## Computed shear modulus, volume per atom and Poisson's ratio for a set of crystals of space group Fm-3m

For 15 crystals of space group Fm-3m, the shear modulus, volume per atom and Poisson's ratio were calculated with PBEsol using VASP, and the results are collected in the table below.

| crystal | shear modulus (GPa) | volume per atom (Å³) | Poisson's ratio |
|---|---|---|---|
| LaLuAl2O6 | 144 | 10.27 | 0.226 |
| K2TaNbO6 | 124 | 12.69 | 0.240 |
| Ba2HfTiO6 | 110 | 13.35 | 0.242 |
| Ca2AlSbO6 | 107 | 11.23 | 0.249 |
| Sr2ScNbO6 | 97 | 13.13 | 0.253 |
| BaSrZr2O6 | 97 | 14.43 | 0.254 |
| NbAlPb2O6 | 96 | 11.96 | 0.280 |
| Cs3Ba | 1 | 90.76 | 0.305 |
| Cs2AgAsBr6 | 12 | 31.54 | 0.320 |
| Cs2SiF6 | 7 | 19.10 | 0.338 |
| K3Na | 2 | 60.44 | 0.345 |
| KNa3 | 2 | 43.26 | 0.347 |
| Li3Ag | 8 | 16.16 | 0.367 |
| Ta3V | 57 | 16.58 | 0.372 |
| KLi3 | 1 | 31.91 | 0.447 |

Crystals with a larger volume per atom generally have a lower shear modulus, although the trend is not without exceptions. Compare Ba2HfTiO6 with NbAlPb2O6: the former has the larger volume per atom, at 13.35 Å³ against 11.96 Å³, but its shear modulus of 110 GPa is higher than the 96 GPa of NbAlPb2O6. Averaged over the 7 crystals that contain oxygen, the volume per atom is 12.44 Å³. The remaining crystals average 38.72 Å³.